# Band gap and mean nearest-neighbour distance for crystals that contain oxygen

Given below: band gap and mean nearest-neighbour distance of 13 crystals that contain oxygen. All values were calculated with HSE06, using the unnamed code. Some of these crystals exist only on paper, and calculations of this kind do not show which of them can be made.

```
crystal                    band gap (eV)  mean nearest-neighbour distance (Å)
Ca3GaO (Pm-3m)                       0.0                                2.597
LuNbO4 (I4_1/a)                      5.5                                1.935
Ca2LiRuO6 (I4/m)                     0.0                                1.981
MgAs2O6 (C2/m)                       4.6                                1.710
MgSb2O6 (C2/m)                       3.3                                1.929
Rb2KTa3O9 (P3m1)                     3.8                                2.107
AlGa2Ag3O6 (C2/m)                    2.3                                1.981
HfGeO4 (I4_1/a)                      6.2                                1.828
Ca3GeO (Pm-3m)                       0.5                                2.554
KLi7O4 (P-43m)                       5.6                                2.064
BaTaO3 (cubic perovskite)            0.0                                2.209
Ba3AlO5 (I4/mcm)                     0.0                                2.183
Ba6AlGaO10 (I-42m)                   0.0                                2.198
```

The largest mean nearest-neighbour distance belongs to Ca3GaO, at 2.597 Å. The smallest belongs to MgAs2O6, at 1.710 Å. Band gap and mean nearest-neighbour distance mostly run opposite: a larger band gap usually means a smaller mean nearest-neighbour distance. KLi7O4 and MgSb2O6 go against this. KLi7O4 has the larger band gap (5.6 eV against 3.3 eV), yet its mean nearest-neighbour distance is larger: 2.064 Å against 1.929 Å. A further counterexample is Ca3GeO compared with Ca2LiRuO6. Its band gap is larger (0.5 eV against 0.0 eV), and its mean nearest-neighbour distance is nevertheless larger (2.554 Å against 1.981 Å).